Please find below the minimum direct gap, lattice parameter b and lattice parameter c of 7 crystals of space group Pmc2_1 that contain nitrogen, which I calculated with LDA in CP2K 2026.2.

```
crystal	minimum direct gap (eV)	b (Å)	c (Å)
InAlN2	1.492	5.72	5.35
GaAlN2	3.199	5.40	5.07
ScInN2	2.347	6.05	5.44
AlBN2	4.913	4.96	4.52
GaInN2	0.563	5.81	5.43
YGaN2	1.332	6.26	5.10
ScGaN2	2.615	5.89	5.06
```

The lattice parameter c is largest for ScInN2 and smallest for AlBN2, at 5.44 Å and 4.52 Å. Crystals with a larger lattice parameter c tend, on the whole, to have a smaller minimum direct gap. An exception can be seen in ScInN2, whose lattice parameter c (5.44 Å) is larger than that of YGaN2 (5.10 Å), while its minimum direct gap (2.347 eV) is larger than that of YGaN2 (1.332 eV).